Overview of films with (11-20) faces with calculated work function, mean nearest-neighbour distance, surface energy and density of states near the Fermi level

This table gives calculated values, not measured ones: the work function, mean nearest-neighbour distance, surface energy and density of states near the Fermi level of 11 films with (11-20) faces, obtained with LDA in CP2K.

| crystal | crystal structure | film | work function (eV) | mean nearest-neighbour distance (Å) | surface energy (J/m²) | DOS within 0.2 eV of the Fermi level (states/eV per atom) |
|---|---|---|---|---|---|---|
| LaAl2Ge2(11-20) | P-3m1 | 6.4 Å | 3.812 | 2.61 | 1.066 | 0.3 |
| AlCu(11-20) | R-3m | 6.9 Å | 4.542 | 2.50 | 1.364 | 0.4 |
| NiS(11-20) | R3m | 14.1 Å | 5.228 | 2.17 | 1.038 | 0.4 |
| TiNiSi4(11-20) | R-3m | 7.3 Å | 4.694 | 2.30 | 1.777 | 0.5 |
| Al(11-20) | hcp | 5.7 Å | 4.102 | 2.67 | 1.060 | 0.5 |
| Al3CoCu(11-20) | P3m1 | 6.1 Å | 4.797 | 2.38 | 1.873 | 0.5 |
| AlNi(11-20) | R-3m | 8.1 Å | 4.360 | 2.39 | 2.087 | 0.6 |
| LaHg2(11-20) | P6/mmm | 7.5 Å | 4.096 | 3.03 | 1.131 | 0.8 |
| La2Ni2I(11-20) | P-6m2 | 8.1 Å | 3.264 | 2.69 | 1.140 | 1.1 |
| Zr(11-20) | hcp | 11.1 Å | 3.472 | 3.00 | 1.925 | 1.2 |
| NiTe(11-20) | NiAs type | 4.0 Å | 4.412 | 2.49 | 0.585 | 1.2 |

NiS(11-20) has the largest work function in the table, at 5.228 eV, and La2Ni2I(11-20) the smallest, at 3.264 eV. Where the work function is larger, the mean nearest-neighbour distance is mostly smaller. AlCu(11-20) departs from this tendency: its work function is larger than that of AlNi(11-20) (4.542 eV against 4.360 eV), yet its mean nearest-neighbour distance is larger (2.50 Å against 2.39 Å). A further exception is LaHg2(11-20). Compared with La2Ni2I(11-20), it shows a larger work function (4.096 eV versus 3.264 eV) but a mean nearest-neighbour distance that is larger (3.03 Å versus 2.69 Å). The 3 crystals that contain lanthanum have a mean work function of 3.724 eV, the others a mean of 4.451 eV.